Calculations with r2SCAN in VASP give the band gap and formation energy of 13 crystals of space group P2_1/c that contain selenium, collected in the table. The mean atomic mass is not a calculated result but follows from the chemical formula.

| crystal | band gap (eV) | mean atomic mass (u) | formation energy (eV/atom) |
|---|---|---|---|
| LuScAl2Se6 | 0.820 | 74.8 | -1.3411 |
| NaHSeO4 | 4.413 | 23.9 | -1.1709 |
| Li2SeO4 | 5.030 | 22.4 | -1.6016 |
| GeSe2O6 | 4.680 | 36.3 | -1.1614 |
| TaSeN | 0.000 | 91.3 | -0.8270 |
| RbBSe3 | 1.884 | 66.6 | -0.6697 |
| HfSe2 | 0.885 | 112.1 | -1.4045 |
| RuPSe | 0.334 | 70.3 | -0.5370 |
| Pt5Se4 | 0.000 | 143.5 | -0.3760 |
| IrSnSe | 0.558 | 130.0 | -0.4680 |
| ZrSe2 | 0.648 | 83.1 | -1.4744 |
| NbVSe4 | 0.000 | 76.6 | -0.8090 |
| FeAsSe | 0.545 | 69.9 | -0.2179 |

The mean band gap is 4.708 eV among the 3 crystals that contain oxygen and 0.567 eV among the others. Crystals with a higher mean atomic mass tend to have a smaller band gap.

The trend does not hold for HfSe2 and RuPSe. Although the mean atomic mass of HfSe2 is higher (112.1 u versus 70.3 u), its band gap, 0.885 eV, is larger than that of RuPSe, 0.334 eV. A further exception is IrSnSe: its mean atomic mass is higher than that of NbVSe4 (130.0 u against 76.6 u), yet its band gap is larger (0.558 eV against 0.000 eV).